Each row gives maximum shift of a host atom, outward shift of the neighbours and defect formation energy for one of 13 point defects in crystals that contain indium. The numbers were calculated with SevenNet-0, using SevenNet 0.13.0.

```
crystal	crystal structure	defect	max. shift of a host atom (Å)	mean outward shift of neighbours (Å)	defect formation energy (eV)
Ca2In8Ag	P4/mmm	In vacancy (site 2 of 3), cell of 32 atoms	0.10	-0.02	0.6
Nb15In	Pm-3m	In-on-Nb antisite (site 3 of 4), cell of 32 atoms	0.06	0.06	0.1
Al2InAs2P	Imm2	Al vacancy (next to 2 As and 2 P), cell of 29 atoms	0.28	-0.22	2.8
In6Sb2AsP3	P3m1	Sb-on-In antisite (site 6 of 6), cell of 36 atoms	0.10	0.09	0.9
GaIn3As3P	Pm	Ga-on-As antisite (site 3 of 3), cell of 32 atoms	0.07	-0.03	1.1
In2Ni3S2	R-3m	In vacancy (8-fold site), cell of 27 atoms	0.09	0.07	1.2
GaIn3O6	R3	In vacancy (site 1 of 3), cell of 39 atoms	0.20	0.18	7.7
In4SbAs2P	P3m1	Sb-on-As antisite (site 1 of 2), cell of 32 atoms	0.15	0.12	0.4
LaInO	P4/nmm	In-on-La antisite, cell of 24 atoms	0.19	0.18	3.7
In5As3P2	R3m	In-on-As antisite (site 3 of 3), cell of 30 atoms	0.16	0.10	1.3
InSb	wurtzite	In-on-Sb antisite, cell of 36 atoms	0.02	0.00	0.5
GaInCu2O4	C2/m	In vacancy, cell of 31 atoms	0.25	0.18	4.2
InAs	zinc blende	As vacancy, cell of 31 atoms	0.46	-0.46	1.4
```

- On the whole, the maximum shift of a host atom is larger in crystals whose defect formation energy is higher.
- An example against the trend: the Ga-on-As antisite in GaIn3As3P has a defect formation energy of 1.1 eV, the Sb-on-As antisite in In4SbAs2P one of 0.4 eV. The maximum shift of a host atom of the Ga-on-As antisite in GaIn3As3P is 0.07 Å, which is smaller than 0.15 Å for the Sb-on-As antisite in In4SbAs2P.
- Another exception is the In vacancy in GaIn3O6 compared with the As vacancy in InAs. The higher defect formation energy belongs to the In vacancy in GaIn3O6, with 7.7 eV versus 1.4 eV for the As vacancy in InAs. The maximum shift of a host atom of the In vacancy in GaIn3O6 is still smaller, at 0.20 Å versus 0.46 Å for the As vacancy in InAs.

These are neutral defects. Atoms removed or added are exchanged with the pure elements.